# Films that contain aluminium: calculated work function and density of states near the Fermi level

For 10 films that contain aluminium we calculated the work function and density of states near the Fermi level with optB88-vdW, using VASP 6.6.1. The results are collected in the table below. Structural relaxation was done separately, with PBE, ahead of the calculations reported here.

\begin{tabular}{lrrrr}
\hline
crystal & crystal structure & film & work function (eV) & DOS within 0.2 eV of the Fermi level (states/eV per atom) \\
\hline
La9Al2In(111) & – & 9 Å, Al at the surface & 3.278 & 1.413 \\
LaMgAlAu(110) & F-43m & 10.2 Å & 3.656 & 0.719 \\
TiTaAlC(11-20) & R3m & 7.7 Å & 3.859 & 0.622 \\
AlAg(11-20) & R-3m & 5.9 Å & 4.212 & 0.321 \\
Al6Co(001) & C2/m & 6.3 Å & 4.244 & 0.531 \\
Al2Cu(0001) & CdI2 type & 12.4 Å & 4.391 & 0.416 \\
Al5Co2(100) & C2/m & 12.6 Å & 4.479 & 0.467 \\
AlNi(11-20) & R-3m & 8.2 Å & 4.510 & 0.583 \\
AlPt(110) & CsCl type & 10.9 Å & 5.015 & 0.407 \\
AlRh(110) & CsCl type & 10.6 Å & 5.071 & 0.373 \\
\hline
\end{tabular}

Sorting by work function and by density of states near the Fermi level gives broadly opposite orders, since crystals with a larger work function tend to have a lower density of states near the Fermi level. When AlNi(11-20) and AlAg(11-20) are compared, the tendency is reversed: AlNi(11-20) has the larger work function, 4.510 eV against 4.212 eV, yet its density of states near the Fermi level is higher, 0.583 states/eV per atom against 0.321 states/eV per atom.